For 9 crystals that contain zirconium, the volume per atom, density and formation energy were calculated with PET-MAD-S 1.6 using UPET, and the results are given below. Unlike the other columns, the mean atomic mass comes directly from the formula, not from the calculations.

```
crystal      structure  mean atomic mass (u)  volume per atom (Å³)  density (g/cm³)  formation energy (eV/atom)
Zr3Si3N8          Imm2                 33.57                 11.74              4.7                     -1.2044
ZrHf3C4           Pmmm                 84.34                 12.66             11.1                     -1.1064
ZrHf2C3         I4/mmm                 80.71                 12.72             10.5                     -1.0976
ZrTiC2          P4/mmm                 40.78                 11.80              5.7                     -0.9496
Zr3Ru2WSi3        Amm2                 82.66                 16.13              8.5                     -0.8785
LuZrAu4           C2/m                175.68                 19.25             15.2                     -0.7589
ZrSi              Cmmm                 59.65                 18.43              5.4                     -0.5584
Zr3Au            Pm-3n                117.66                 20.97              9.3                     -0.3701
ZrTi2Sn2Pb2       Fmmm                119.83                 22.78              8.7                     -0.0136
```

The formation energy generally follows the volume per atom: a larger volume per atom mostly comes with a higher formation energy. Compare ZrHf3C4 and ZrTiC2: the volume per atom is 12.66 Å³ for ZrHf3C4 and 11.80 Å³ for ZrTiC2, yet the formation energy of ZrHf3C4, -1.1064 eV/atom, is lower than that of ZrTiC2, -0.9496 eV/atom.